Worked example: maximum zone-centre phonon frequency without LO shift and lattice parameter a of crystals of space group P-43m that contain carbon

The following table collects the maximum zone-centre phonon frequency without LO shift and lattice parameter a for 9 crystals of space group P-43m that contain carbon. Every entry comes from a calculation with GFN1-xTB in tblite.

```
crystal  max. phonon at Γ, no LO shift (cm⁻¹)  a (Å)
SiC7                                   1225.2  3.819
Si3C5                                   826.6  4.258
Ge3C5                                   825.2  4.359
Ti3SiC4                                 737.8  4.528
Si3SnC4                                 726.7  4.540
Ti4GeC3                                 583.3  4.934
Ge5C3                                   512.7  4.966
Ge7C                                    310.6  5.541
Sn7C                                    483.7  6.078
```

Reading down the maximum zone-centre phonon frequency without LO shift column, SiC7 has the highest value at 1225.2 cm⁻¹, and Ge7C has the lowest at 310.6 cm⁻¹. In most rows, the maximum zone-centre phonon frequency without LO shift is lower when the lattice parameter a is larger. This is a tendency rather than a strict rule. An exception appears with Sn7C and Ge7C. Although Sn7C has the larger lattice parameter a (6.078 Å against 5.541 Å), its maximum zone-centre phonon frequency without LO shift of 483.7 cm⁻¹ is higher than the 310.6 cm⁻¹ of Ge7C. Among the crystals, 4 contain silicon. Their maximum zone-centre phonon frequency without LO shift averages 879.1 cm⁻¹, and that of the other crystals averages 543.1 cm⁻¹.